For 19 crystals that contain rhenium, the table gives the net spin moment per atom, formation energy and mean nearest-neighbour distance as calculated with PBE+D3(BJ) in VASP. Unlike the other columns, the mean atomic mass is taken from the formula, not from the calculations.

```
crystal	net moment per atom (μB)	formation energy (eV/atom)	mean nearest-neighbour distance (Å)	mean atomic mass (u)
VReS4 (P-3m1)	0.1	-0.6973	2.36	60.9
ReMo3S8 (P-6m2)	0.0	-0.8461	2.40	60.9
TiReS4 (P-3m1)	0.1	-0.8296	2.40	60.4
VReSe2S2 (P3m1)	0.0	-0.5634	2.40	76.5
TiReS4 (P-6m2)	0.1	-0.8451	2.40	60.4
Pt2Re2SeS7 (P3m1)	0.0	-0.0813	2.42	88.8
NbReS4 (P-3m1)	0.1	-0.7797	2.42	67.9
NbReS4 (P-6m2)	0.0	-0.7981	2.42	67.9
ReSeS (Imm2)	0.1	-0.2875	2.43	99.1
PtReSeS3 (P3m1)	0.0	-0.1114	2.43	92.7
ReMo3Se3S5 (P3m1)	0.0	-0.7155	2.44	72.6
ReMo2SnS8 (P-6m2)	0.0	-0.5804	2.44	62.8
ReSnS4 (P2_1/m)	0.1	-0.4316	2.45	72.2
Re3WSe4S4 (P-6m2)	0.0	-0.3728	2.47	98.9
Re2W2Te3SeS4 (Pm)	0.0	-0.3378	2.48	110.8
Re2TeSeS2 (P3m1)	0.1	-0.1505	2.49	107.2
TaReW2Se8 (Pmm2)	0.0	-0.5184	2.53	113.9
HfReWMoSe8 (Pmm2)	0.0	-0.5901	2.55	106.4
Re2Te3Se (P3m1)	0.2	0.1458	2.63	139.0
```

As a tendency, the mean nearest-neighbour distance is larger in those crystals whose mean atomic mass is higher. VReSe2S2 and ReMo2SnS8 go against this tendency: VReSe2S2 has the higher mean atomic mass of the two (76.5 u against 62.8 u), yet its mean nearest-neighbour distance, 2.40 Å, is smaller than that of ReMo2SnS8, 2.44 Å. The tendency also fails for ReSeS and ReSnS4. Of the two, ReSeS has the higher mean atomic mass, at 99.1 u against 72.2 u, while its mean nearest-neighbour distance (2.43 Å) is smaller than that of ReSnS4 (2.45 Å). The largest mean nearest-neighbour distance in the table belongs to Re2Te3Se, the smallest mean nearest-neighbour distance to VReS4.